This table shows the effective hole mass and band gap of 11 crystals of three elements. None of the values is measured: all were calculated in SIESTA 5.4.2 with LDA.

| crystal | structure | hole mass (mₑ) | band gap (eV) |
|---|---|---|---|
| ZrCdO3 | R3c | 2.3 | 2.7 |
| Mg3ZnO4 | Cm | 2.1 | 2.3 |
| WMoSe4 | Pmmn | 0.9 | 0.8 |
| LiHS | Pmc2_1 | 0.9 | 3.0 |
| MgGe2O4 | Imma | 0.7 | 1.0 |
| Mg5SeS4 | R3m | 0.7 | 2.7 |
| Mg5Se4S | Immm | 0.6 | 1.8 |
| HfPbO3 | P4mm | 0.5 | 2.2 |
| ScInS3 | P6_3/mmc | 0.3 | 0.8 |
| SrZn2P2 | P-3m1 | 0.2 | 0.7 |
| Cd2TeSe | P-4m2 | 0.1 | 0.5 |

Of all the crystals listed, ZrCdO3 has the largest effective hole mass, at 2.3 mₑ. The smallest effective hole mass belongs to Cd2TeSe, at 0.1 mₑ. There is a tendency in the table for the effective hole mass to be larger where the band gap is larger.

HfPbO3 and WMoSe4 are one example that goes against this tendency. HfPbO3 has the larger band gap (2.2 eV against 0.8 eV), but its effective hole mass is smaller: 0.5 mₑ against 0.9 mₑ. If we take the 4 crystals that contain oxygen, their mean effective hole mass is 1.4 mₑ. For the remaining crystals it is 0.5 mₑ.